Computed densities for crystals of two elements

For 15 crystals of two elements, the densities were calculated with BLYP+D3(BJ). The calculations were performed with VASP 6.6.1, and the results are collected in the table. Mean atomic masses were obtained from the chemical formulas rather than from the calculations.

| crystal | structure | density (g/cm³) | mean atomic mass (u) |
|---|---|---|---|
| TaN | P-62m | 14.19 | 97 |
| WGe | rock salt | 12.62 | 128 |
| In2Au | antifluorite | 9.60 | 142 |
| HgTe | I-4m2 | 9.56 | 164 |
| PbS | P6_3mc | 7.35 | 120 |
| AlNi | CsCl type | 6.23 | 43 |
| ZrO2 | Pca2_1 | 5.94 | 41 |
| CdS | rock salt | 5.90 | 72 |
| LiIn | Fd-3m | 5.46 | 61 |
| ZnS | P6_3mc | 4.14 | 49 |
| KI | CsCl type | 3.69 | 83 |
| Na3In | Fm-3m | 2.99 | 46 |
| MgB2 | P6/mmm | 2.81 | 15 |
| Na3Ga | Fm-3m | 2.50 | 35 |
| NaCl | rock salt | 2.33 | 29 |

The density ranges from 2.33 g/cm³ for NaCl to 14.19 g/cm³ for TaN. In general, a higher mean atomic mass is accompanied by a higher density. This trend is not followed by KI and AlNi. For KI, the mean atomic mass is 83 u and the density is 3.69 g/cm³, while for AlNi they are 43 u and 6.23 g/cm³. Thus the mean atomic mass of KI is higher, but its density is lower. The greater mean atomic mass of KI is outweighed by the larger volume per atom, 37.34 Å³ compared with 11.42 Å³ for AlNi, so that KI is the less dense of the two. HgTe and TaN constitute a further exception. The mean atomic mass of HgTe (164 u) is higher than that of TaN (97 u), but its density (9.56 g/cm³) is lower than that of TaN (14.19 g/cm³). Although the atoms of HgTe are heavier, HgTe is the less dense of the two, because they take up more room (28.50 Å³ per atom against 11.41 Å³ for TaN). A mean density of 2.61 g/cm³ is obtained for the 3 crystals that contain sodium, compared with 7.29 g/cm³ for the rest.